Computed minimum direct gap and mean nearest-neighbour distance across crystals of four elements

The table lists the minimum direct gap and mean nearest-neighbour distance of 9 crystals of four elements, calculated with RPBE in SIESTA. The column for mean atomic mass is derived from the formula alone.

| crystal | structure | mean atomic mass (u) | minimum direct gap (eV) | mean nearest-neighbour distance (Å) |
|---|---|---|---|---|
| Ba2SrZr3O9 | P-3m1 | 52 | 3.31 | 2.2963 |
| Ta3VN4O4 | Cm | 59 | 1.31 | 1.9071 |
| LiCo2CuO4 | C2/m | 32 | 0.64 | 1.8820 |
| TaNbAg2O6 | R3 | 59 | 2.25 | 2.0588 |
| Ba3ZrTi2O9 | Cmmm | 50 | 2.12 | 2.1911 |
| ZrHfSi2O8 | Immm | 38 | 1.52 | 1.8781 |
| HfSi2SnO8 | Immm | 40 | 1.82 | 1.8729 |
| Zn2CdHgSe4 | P3m1 | 95 | 0.25 | 2.5987 |
| RbLaHf2O6 | P4/mmm | 68 | 3.61 | 2.2489 |

Across the table, knowing the mean nearest-neighbour distance of a crystal says little about its minimum direct gap. Of all entries, RbLaHf2O6 has the largest minimum direct gap, 3.61 eV, and Zn2CdHgSe4 the smallest, 0.25 eV.